# Table of distance to the site's neighbours and maximum gap near the Fermi level for point defects in crystals that contain germanium

The table lists the distance to the site's neighbours and maximum gap near the Fermi level of 11 point defects in crystals that contain germanium, as calculated with GFN1-xTB in tblite 0.8.0.

| crystal | crystal structure | defect | mean distance to neighbours (Å) | max. gap near the Fermi level (eV) |
|---|---|---|---|---|
| Si4GeC5 | Cm | N-doped, cell of 30 atoms | 1.93 | 2.052 |
| SiGe5C6 | P31m | P-doped, cell of 36 atoms | 2.29 | 1.673 |
| Ge | P4_32_12 | B-doped, cell of 24 atoms | 2.22 | 0.565 |
| Si5Ge2 | Imma | 12.5% C | 2.14 | 0.465 |
| SiGe | zinc blende | As-doped, cell of 32 atoms | 2.48 | 0.366 |
| Si7Ge3 | R3m | Ga-doped, cell of 30 atoms | 2.53 | 0.314 |
| Si3Ge7 | R3m | Ga-doped, cell of 30 atoms | 2.55 | 0.295 |
| Si3Ge4 | R3m | Sn-doped, cell of 42 atoms | 2.64 | 0.251 |
| Si3Ge5 | P3m1 | As-doped, cell of 72 atoms | 2.54 | 0.238 |
| Si3Ge | R3m | 12.5% As, +4.5% biaxial strain in the (0001) plane | 2.52 | 0.221 |
| Si5Ge3 | Cm | Al-doped, cell of 32 atoms | 2.49 | 0.200 |

Among these crystals, the maximum gap near the Fermi level of N-doped Si4GeC5 is the largest, at 2.052 eV. That of Al-doped Si5Ge3 is the smallest, at 0.200 eV. The table shows a tendency for the maximum gap near the Fermi level to be smaller in crystals whose distance to the site's neighbours is larger. One exception concerns Ga-doped Si3Ge7 and Al-doped Si5Ge3. The distance to the site's neighbours is larger for Ga-doped Si3Ge7 (2.55 Å) than for Al-doped Si5Ge3 (2.49 Å), while the maximum gap near the Fermi level of Ga-doped Si3Ge7, at 0.295 eV, is larger than that of Al-doped Si5Ge3, at 0.200 eV.